Overview of the calculated maximum gap near the Fermi level and maximum shift of a host atom of point defects in crystals that contain indium

For 10 point defects in crystals that contain indium, the maximum gap near the Fermi level and maximum shift of a host atom were calculated with PBE+D3(BJ). The calculations were performed with VASP, and the results are collected in the table.

| crystal | crystal structure | defect | max. gap near the Fermi level (eV) | max. shift of a host atom (Å) |
|---|---|---|---|---|
| Ga3InSeS3 | P3m1 | Cu interstitial, cell of 33 atoms | 0.95 | 0.26 |
| Ga2In2SeS3 | P3m1 | Se-on-Ga antisite (site 2 of 2), cell of 32 atoms | 0.67 | 0.81 |
| Ga2In2Se3S | P3m1 | Se-on-S antisite, cell of 32 atoms | 0.53 | 0.05 |
| GaIn3Se4 | P3m1 | Ga interstitial, cell of 33 atoms | 0.51 | 0.21 |
| Ga6In2Se5S3 | P3m1 | Se vacancy (site 5 of 5), cell of 47 atoms | 0.49 | 0.34 |
| In2SeS | P-3m1 | In interstitial, cell of 33 atoms | 0.42 | 0.37 |
| GaIn5Se5S | P3m1 | Se interstitial, cell of 37 atoms | 0.34 | 1.01 |
| In4TeSe2S | R3m | S-on-In antisite (site 1 of 4), cell of 32 atoms | 0.32 | 0.70 |
| GaIn3TeSe3 | P3m1 | In vacancy (site 2 of 3), cell of 31 atoms | 0.28 | 1.33 |
| GaInTeSe | P-6m2 | Se vacancy, cell of 31 atoms | 0.24 | 0.82 |

In general, a larger maximum shift of a host atom is accompanied by a smaller maximum gap near the Fermi level. Counter to this tendency, the maximum gap near the Fermi level of the Se-on-Ga antisite in Ga2In2SeS3 (0.67 eV) is larger than that of the Se vacancy in Ga6In2Se5S3 (0.49 eV), even though the maximum shift of a host atom of the Se-on-Ga antisite in Ga2In2SeS3 is larger (0.81 Å vs 0.34 Å). The Cu interstitial in Ga3InSeS3 and the Se-on-S antisite in Ga2In2Se3S constitute a further exception. The maximum shift of a host atom of the Cu interstitial in Ga3InSeS3 (0.26 Å) is larger than that of the Se-on-S antisite in Ga2In2Se3S (0.05 Å), but its maximum gap near the Fermi level (0.95 eV) is larger than that of the Se-on-S antisite in Ga2In2Se3S (0.53 eV). The 3 crystals that contain tellurium have a mean maximum gap near the Fermi level of 0.28 eV, whereas the mean for the remaining crystals is 0.56 eV. The maximum gap near the Fermi level ranges from 0.24 eV for the Se vacancy in GaInTeSe to 0.95 eV for the Cu interstitial in Ga3InSeS3.